Crystals of space group C2/m: net spin moment per atom and mean nearest-neighbour distance

Given below are net spin moment per atom and mean nearest-neighbour distance of 8 crystals of space group C2/m, as calculated with PBEsol using SIESTA 5.4.2.

\begin{tabular}{lrr}
\hline
crystal & net moment per atom (μB) & mean nearest-neighbour distance (Å) \\
\hline
Co3Ni2 & 1.24 & 2.4263 \\
Co3Pd2 & 1.21 & 2.4947 \\
CoNi3 & 0.90 & 2.4403 \\
NbV3O8 & 0.33 & 1.9369 \\
Mn2PdPt & 2.07 & 2.6549 \\
Na2CoPbO4 & 0.38 & 2.1873 \\
V3WO8 & 0.39 & 1.9374 \\
Co3Pt2 & 1.20 & 2.5276 \\
\hline
\end{tabular}

- The largest net spin moment per atom is found for Mn2PdPt (2.07 μB), the smallest for NbV3O8 (0.33 μB).
- A larger net spin moment per atom mostly goes with a larger mean nearest-neighbour distance here.
- Against this trend, the mean nearest-neighbour distance of Co3Ni2 (2.4263 Å) is smaller than that of Co3Pt2 (2.5276 Å), even though the net spin moment per atom of Co3Ni2 (1.24 μB) is larger than that of Co3Pt2 (1.20 μB).